## Table of calculated bulk modulus, shear modulus and elastic constant C33 for crystals of space group P4mm

For 15 crystals of space group P4mm, the bulk modulus, shear modulus and elastic constant C33 were calculated with SevenNet-l3i5. The calculations were performed with SevenNet 0.13.0, and the results are collected in the table.

| crystal | bulk modulus (GPa) | shear modulus (GPa) | C33 (GPa) |
|---|---|---|---|
| AlCoNiRe | 272.3 | 73 | 311.9 |
| Fe2Pd3Pt3 | 220.1 | 69 | 280.2 |
| Ti2Al5Co2Rh5 | 202.4 | 51 | 229.5 |
| PdPt2Si3 | 183.3 | 22 | 331.2 |
| SmB5C | 164.6 | 60 | 382.4 |
| ScNbFeRu | 149.4 | 37 | 147.3 |
| NiCu2Ir | 148.4 | 57 | 159.9 |
| SrTaNO2 | 134.3 | 75 | 121.3 |
| TiAlCuPt | 133.4 | 23 | 179.4 |
| Mg2ZnCdO4 | 129.1 | 47 | 116.4 |
| BaTaNO2 | 124.5 | 80 | 109.7 |
| EuPd2AsP | 104.7 | 32 | 147.1 |
| CaTaNO2 | 101.5 | 44 | 77.9 |
| Mn2AlInCd2Cu2 | 81.0 | 26 | 101.7 |
| Ba2CoNiTe4 | 35.9 | 13 | 50.4 |

In general, a higher bulk modulus is accompanied by a higher elastic constant C33. This trend is not followed by Fe2Pd3Pt3 and SmB5C. For Fe2Pd3Pt3, the bulk modulus is 220.1 GPa and the elastic constant C33 is 280.2 GPa, while for SmB5C they are 164.6 GPa and 382.4 GPa. Thus the bulk modulus of Fe2Pd3Pt3 is higher, but its elastic constant C33 is lower.

Descending the group in the series CaTaNO2 77.9 GPa, SrTaNO2 121.3 GPa, BaTaNO2 109.7 GPa does not change the elastic constant C33 in a consistent direction. Of the crystals listed, SmB5C has the highest elastic constant C33 (382.4 GPa) and Ba2CoNiTe4 the lowest elastic constant C33 (50.4 GPa).